### Results for crystals that contain hafnium: net spin moments per atom

For 10 crystals that contain hafnium, we calculated net spin moments per atom with SCAN as implemented in VASP 6.6.1, and the results are collected below. The geometries come from an earlier relaxation with PBEsol. The mean atomic mass column is not a result of the calculations but follows from the formula.

```
crystal    structure  net moment per atom (μB)  mean atomic mass (u)
HfTi2MoO8       Cmm2                      0.17                    42
Hf2TiVO8          P2                      0.08                    49
Hf2TiVO8        Cmm2                      0.08                    49
HfTi2WO8        Pmmm                      0.13                    49
HfVO4           R-3m                      0.17                    49
Hf2TiNbO8         P2                      0.08                    52
BaHfFe2O6         R3                      0.00                    52
HfCr2CN2      I4/mmm                      0.96                    54
Hf2VCN2         I4mm                      0.00                    75
HfVSe4          R-3m                      0.33                    91
```

Taking the 7 crystals that contain oxygen on their own gives a mean net spin moment per atom of 0.10 μB, against 0.43 μB for the others. The net spin moment per atom and the mean atomic mass appear to vary independently across this table.

These calculations say nothing about whether every crystal here can actually be made. Some are known only on paper.